Densities for a set of crystals that contain tungsten

Calculations with PBE in VASP have given us the densities of 14 crystals that contain tungsten, which are set out in the table below. The mean atomic mass in the table is not a result of the calculations but follows directly from the formula.

| crystal | structure | density (g/cm³) | mean atomic mass (u) |
|---|---|---|---|
| WSn3S8 | R-3m | 4.5 | 66.4 |
| WMoO6 | C2/m | 5.6 | 47.0 |
| ZrWS4 | Pc | 5.7 | 67.2 |
| WTeO6 | P4/mmm | 6.0 | 50.9 |
| CrWO4 | Immm | 7.7 | 50.0 |
| Ru3WO8 | P2/m | 7.8 | 51.3 |
| TiWC | Pna2_1 | 10.7 | 81.2 |
| TaWAs4 | Cmmm | 11.1 | 110.7 |
| HfTa2WSi4 | Pm | 11.1 | 104.6 |
| WMoN2 | Pmm2 | 12.4 | 77.0 |
| NbW | Imma | 13.5 | 138.4 |
| Hf3Ga2W3 | R32 | 14.3 | 153.3 |
| PtWSi | Amm2 | 15.0 | 135.7 |
| TaWN2 | Pmm2 | 15.3 | 98.2 |

Of all the entries, TaWN2 shows the highest density, namely 15.3 g/cm³, and WSn3S8 the lowest, namely 4.5 g/cm³. In most cases, the crystals whose density is higher are also those whose mean atomic mass is higher.

Against this trend, CrWO4 combines a higher density than WSn3S8 (7.7 g/cm³ versus 4.5 g/cm³) with a mean atomic mass that is lower (50.0 u versus 66.4 u). Density is the mean atomic mass divided by the volume per atom, so WSn3S8 can have heavier atoms than CrWO4 and still be less dense if they occupy enough space. This is the case here, with a volume per atom of 24.2 Å³ for WSn3S8 compared with 10.7 Å³ for CrWO4. With a density of 15.3 g/cm³ against 13.5 g/cm³ for NbW, TaWN2 too has the higher density of its pair, and yet its mean atomic mass, at 98.2 u, is lower than the 138.4 u found for NbW. The comparison between NbW and TaWN2 is decided by the space each atom occupies. The atoms of NbW are heavier, but with a volume per atom of 17.0 Å³ against 10.6 Å³ they are spread out enough that NbW ends up the less dense crystal, since density is the mean atomic mass divided by the volume per atom.